Below are calculated formation energy, volume per atom and density for 10 crystals that contain zirconium. The method throughout is PET-OMat-S, and the code is UPET 0.3.1.

| crystal | formation energy (eV/atom) | volume per atom (Å³) | density (g/cm³) |
|---|---|---|---|
| ZrSi3Ge4 (P3m1) | 0.14 | 23.59 | 4.099 |
| ZrTi2 (I4/mmm) | 0.08 | 19.16 | 5.400 |
| Zr2NiRuSi2 (R-3m) | -0.35 | 17.64 | 6.252 |
| ZrV2C3 (I4/mmm) | -0.47 | 10.49 | 6.045 |
| ZrGa3 (I4/mmm) | -0.47 | 17.56 | 7.100 |
| ZrTiSi (P4/nmm) | -0.77 | 17.69 | 5.229 |
| ZrNb5CN5 (P3m1) | -1.06 | 11.20 | 7.882 |
| Zr2Ti5C3N4 (R3m) | -1.37 | 10.65 | 5.722 |
| LiZr2S4 (C2/m) | -1.59 | 20.61 | 3.656 |
| Zr2TiN3 (P-3m1) | -1.77 | 11.31 | 6.664 |

Crystals with a higher density tend to have a smaller volume per atom, though this is a tendency and not a strict rule. An exception to watch for is ZrGa3. Its density of 7.100 g/cm³ is above the 6.045 g/cm³ of ZrV2C3, and still its volume per atom (17.56 Å³) is larger than that of ZrV2C3 (10.49 Å³). For ZrGa3 the atoms take up more room than for ZrV2C3, yet ZrGa3 is denser. The reason is that its atoms are heavier on average, 75 u compared with 38 u, and density is mean atomic mass over volume per atom. Of all the entries, ZrSi3Ge4 has the largest volume per atom, at 23.59 Å³, and ZrV2C3 has the smallest, at 10.49 Å³.